**Computed volume per atom and density across crystals that contain selenium**

Calculations with rev-vdW-DF2 in CP2K give the volume per atom and density shown here. The set holds 14 crystals that contain selenium. One column is different. The mean atomic mass comes from the formula, not from the calculations.

```
crystal,structure,mean atomic mass (u),volume per atom (Å³),density (g/cm³)
SnSe2,CdI2 type,92,26.9,5.7
Zn3SnSe4,P4/mmm,79,21.7,6.0
YTaSe4,P-6m2,98,25.1,6.5
TiWMo2Se8,Pm,88,21.6,6.8
Sc2ZnSe4,spinel,67,24.0,4.7
GeSn2Se3,P-3m1,91,26.7,5.7
PtSnSe2S2,Pm,89,22.3,6.7
ReSnSeS3,P3m1,80,21.1,6.3
Cs2PdPt2Se4,Fmmm,120,29.3,6.8
Bi2Se2IBr,Pmn2_1,130,32.5,6.7
Zn3Cd2Te4Se,R3m,101,30.8,5.4
MoSnSe2S2,R3m,73,21.9,5.5
Mo2SeS3,Pmc2_1,61,18.9,5.4
Sn2Pb2TeSe2S,P4/mmm,121,30.2,6.7
```

Of all the crystals here, Bi2Se2IBr has the largest volume per atom. Its value is 32.5 Å³. The smallest volume per atom is that of Mo2SeS3, 18.9 Å³. In most cases, the mean atomic mass is higher when the volume per atom is larger. This is a tendency, not a law. Sc2ZnSe4 goes against this. Its volume per atom is larger than that of TiWMo2Se8, 24.0 Å³ against 21.6 Å³. Yet its mean atomic mass is lower: 67 u against 88 u. Split the table in two. The 3 crystals that contain molybdenum average 20.8 Å³ in volume per atom, the others 26.4 Å³.